Crystals that contain sulfur: band gap and effective hole mass

The table below lists the band gap and effective hole mass of 14 crystals that contain sulfur, calculated with LDA in SIESTA 5.4.2. Before these calculations, all structures had already been relaxed with r2SCAN.

\begin{tabular}{lrr}
\hline
crystal & band gap (eV) & hole mass (mₑ) \\
\hline
CaMg4PbS6O24 (P-3) & 4.84 & 4.5 \\
Na3SbS4 (I-43m) & 1.81 & 0.9 \\
Ag3PS4 (Pmn2\_1) & 1.13 & 0.9 \\
Mg6Se5S (Cm) & 2.63 & 0.6 \\
Mg2ZnHgTe3S (Pmm2) & 0.58 & 0.5 \\
ZrS2 (Pca2\_1) & 0.82 & 0.4 \\
Mg5Hg3SeS7 (P3m1) & 0.69 & 0.4 \\
Zn2SeS (Cm) & 1.67 & 0.4 \\
Mg3Cd3Te4S2 (Pm) & 0.72 & 0.3 \\
Zn6Se5S (Cm) & 1.39 & 0.3 \\
Al4CdAs4S (R3m) & 1.49 & 0.3 \\
MgPb3S4 (R-3m) & 0.31 & 0.2 \\
Cd4TeSeS2 (P1) & 0.40 & 0.2 \\
ZnSn2Pb3S6 (P4mm) & 0.31 & 0.1 \\
\hline
\end{tabular}

As a tendency, a larger effective hole mass went with a larger band gap in this table. Comparing Mg2ZnHgTe3S with Zn6Se5S gave an exception. Mg2ZnHgTe3S had a larger effective hole mass, 0.5 mₑ against 0.3 mₑ, and still a band gap that was smaller, 0.58 eV against 1.39 eV. Another case that did not fit was Ag3PS4 compared with Zn2SeS. With 0.9 mₑ, Ag3PS4 had the larger effective hole mass of the two (Zn2SeS: 0.4 mₑ). Its band gap, however, was smaller, with 1.13 eV for Ag3PS4 and 1.67 eV for Zn2SeS.